**Results for films with (100) faces: density of states near the Fermi level and work function**

For 8 films with (100) faces, the density of states near the Fermi level and work function were calculated with PBE, using VASP, and are summarised in the table.

| crystal | crystal structure | film | DOS within 0.2 eV of the Fermi level (states/eV per atom) | work function (eV) |
|---|---|---|---|---|
| VNi3(100) | I4/mmm | 3.5 Å | 1.599 | 4.8 |
| Cu3Sb(100) | – | 9 Å, Cu at the surface | 0.255 | 4.3 |
| TaVP2(100) | Imm2 | 8.1 Å | 0.850 | 4.7 |
| ZrHfSi4(100) | Pmma | 5.5 Å | 0.481 | 4.3 |
| WP(100) | Pnma | 11.4 Å | 0.486 | 4.9 |
| Ni3Pd2(100) | C2/m | 7.4 Å | 1.694 | 4.9 |
| CaNi2As2(100) | I4/mmm | 6.2 Å | 0.572 | 4.0 |
| Pt2Si(100) | I4/mmm | 9.9 Å | 0.448 | 5.2 |

No consistent tendency linking the work function to the density of states near the Fermi level is observed in the table. The highest density of states near the Fermi level in the table is found for Ni3Pd2(100) (1.694 states/eV per atom), the lowest for Cu3Sb(100) (0.255 states/eV per atom). If the table is divided, the 3 crystals that contain nickel give a mean density of states near the Fermi level of 1.288 states/eV per atom, and the others give 0.504 states/eV per atom.